This table holds calculated mean nearest-neighbour distance, density and band gap for 7 crystals of space group P4/mmm. I ran the calculations in Quantum ESPRESSO 7.5 at the revPBE level. The mean atomic mass is listed for reference and follows from the formula alone.

```
crystal    mean nearest-neighbour distance (Å)  density (g/cm³)  band gap (eV)  mean atomic mass (u)
TaAl                                    2.8403           10.191            0.0                 104.0
PdPt                                    2.8052           16.029            0.0                 150.8
HfNbC2                                  2.2814           10.227            0.0                  73.9
Ba2TaAlO6                               2.1521            7.229            1.1                  57.9
TaAlSn2O6                               2.0935            7.217            1.3                  54.1
Ca2TaAlO6                               2.0611            5.332            1.9                  38.4
TaAlGe2O6                               2.0376            6.299            1.4                  44.9
```

The 4 crystals that contain oxygen have a mean band gap of 1.4 eV, the others one of 0.0 eV. Crystals with a larger band gap mostly have a lower mean atomic mass.